This table gives calculated elastic constant C13 and density for 11 crystals that contain nitrogen. The method is PBE, and the calculations were done in the unnamed plane-wave code.

```
crystal               C13 (GPa)  density (g/cm³)
Al2B2AsPN2 (P3m1)            51            3.590
La2Si3N4O3 (P-42_1m)         86            4.890
TiNb3N4 (P-6m2)             116            7.442
HfGeN2 (R-3m)                80            8.943
TiMo2N3 (P-3m1)             195            7.846
AlBPN (P3m1)                 55            2.953
Zr6CN3 (R3)                 112            6.772
Nb2WCN2 (P3m1)              144           10.459
MgGeN2 (P3m1)                59            4.207
Sn3N4 (P31c)                 77            5.615
Y2ScInN4 (I4/mmm)            98            5.997
```

As a rule here, the density is higher in crystals whose elastic constant C13 is higher. Zr6CN3 and HfGeN2 go against this. Although Zr6CN3 has the higher elastic constant C13 of the two (112 GPa and 80 GPa), its density of 6.772 g/cm³ is lower than the 8.943 g/cm³ of HfGeN2. Nb2WCN2 has the highest density in the table, 10.459 g/cm³. The lowest density belongs to AlBPN, at 2.953 g/cm³. With PBE, volumes are usually a little too large, which makes densities a little too low.